Calculated mean nearest-neighbour distance, minimum direct gap, electron affinity and surface energy of films that contain arsenic

The following table holds 10 films that contain arsenic. For each of them the mean nearest-neighbour distance, minimum direct gap, electron affinity and surface energy were calculated with PBEsol, and the program used was VASP 6.6.1.

\begin{tabular}{lrrrrrr}
\hline
crystal & crystal structure & film & mean nearest-neighbour distance (Å) & minimum direct gap (eV) & electron affinity (eV) & surface energy (J/m²) \\
\hline
SrZn2SbAs(11-20) & P3m1 & 4.3 Å & 2.6228 & 1.4 & 2.9 & 0.508 \\
Al2AsN(010) & Cm & 7.1 Å & 1.9902 & 0.5 & 3.9 & 0.560 \\
Hg2AsI(11-20) & R3m & 9.0 Å & 2.5933 & 1.3 & 3.9 & 0.103 \\
Ga3In2As5(11-20) & R3m & 8.2 Å & 2.4916 & 1.0 & 4.0 & 0.559 \\
GaIn2As3(100) & I-4m2 & 8.4 Å & 2.5388 & 0.8 & 4.0 & 0.567 \\
Al2AsP(010) & Pmc2\_1 & 20.4 Å & 2.3859 & 1.5 & 4.1 & 0.750 \\
Ga4InAs2P3(11-20) & R3m & 7.9 Å & 2.3727 & 1.5 & 4.1 & 0.701 \\
Al3Ga2SbAs4(11-20) & R3m & 8.2 Å & 2.4637 & 1.2 & 4.2 & 0.660 \\
Al6SbAs3P2(010) & Cm & 18.1 Å & 2.4129 & 1.1 & 4.5 & 0.902 \\
Al2BAsP2(100) & Imm2 & 7.3 Å & 2.1025 & 0.9 & 4.7 & 0.949 \\
\hline
\end{tabular}

Of all the crystals in the table, Al2BAsP2(100) has the highest surface energy, 0.949 J/m², and Hg2AsI(11-20) the lowest, 0.103 J/m². If we compare two crystals, the one with the larger electron affinity will in most cases also have the higher surface energy. Al3Ga2SbAs4(11-20) and Al2AsP(010) go against this. Although Al3Ga2SbAs4(11-20) has the larger electron affinity of the two (4.2 eV and 4.1 eV), its surface energy of 0.660 J/m² is lower than the 0.750 J/m² of Al2AsP(010). The 4 crystals that contain phosphorus have a mean surface energy of 0.826 J/m², the others one of 0.493 J/m².